The table lists density of states near the Fermi level and Fermi velocity for 8 crystals that contain sulfur. I calculated every value with revPBE, running FLEUR MaX-R8.1. Relaxation of the structures was done earlier, with PBEsol.

| crystal | DOS within 0.2 eV of the Fermi level (states/eV per atom) | mean Fermi velocity (×10⁵ m/s) |
|---|---|---|
| MnCoS (half-Heusler) | 0.644 | 2.41 |
| MnCrTeS (P3m1) | 0.505 | 2.71 |
| CrCdTeS (P3m1) | 0.538 | 3.47 |
| LiTiS2 (P-3m1) | 0.495 | 3.82 |
| LuS (NiAs type) | 0.578 | 4.69 |
| LuS (zinc blende) | 0.468 | 6.10 |
| CuS (P4_2/mmc) | 0.385 | 6.31 |
| LuS (rock salt) | 0.411 | 9.51 |

There is a tendency for a higher Fermi velocity to come with a lower density of states near the Fermi level. Compare LuS (NiAs type) with MnCrTeS. The Fermi velocity of LuS (NiAs type) is higher (4.69 ×10⁵ m/s against 2.71 ×10⁵ m/s), and still its density of states near the Fermi level of 0.578 states/eV per atom is higher than that of MnCrTeS, which is 0.505 states/eV per atom. Of all the crystals here, MnCoS has the highest density of states near the Fermi level (0.644 states/eV per atom) and CuS the lowest (0.385 states/eV per atom).